# Computed densities of states near the Fermi level of selected crystals that contain tin

Using VASP 6.6.1 at the r2SCAN level, we calculated the densities of states near the Fermi level of 7 crystals that contain tin. The values are listed below. The geometries come from an earlier relaxation with PBEsol. The mean atomic mass is determined by the formula and does not depend on the calculations.

| crystal | structure | mean atomic mass (u) | DOS within 0.2 eV of the Fermi level (states/eV per atom) |
|---|---|---|---|
| Cu2SnPbTe4 | I-4 | 120 | 0.372 |
| AuSn3 | I4/mmm | 138 | 0.448 |
| BaSn3 | P6_3/mmc | 123 | 0.378 |
| Ag3Sn | Pmmn | 111 | 0.245 |
| Ag2PdSnO4 | I-4m2 | 63 | 0.271 |
| Si2Ge2SnC | Imm2 | 55 | 0.219 |
| GaFe6Sn | P4/mmm | 65 | 0.414 |

Crystals with a higher mean atomic mass tend to have a higher density of states near the Fermi level as well, although the trend is not perfect. Compare Cu2SnPbTe4 with GaFe6Sn: Cu2SnPbTe4 has the higher mean atomic mass (120 u against 65 u) but the lower density of states near the Fermi level (0.372 states/eV per atom against 0.414 states/eV per atom).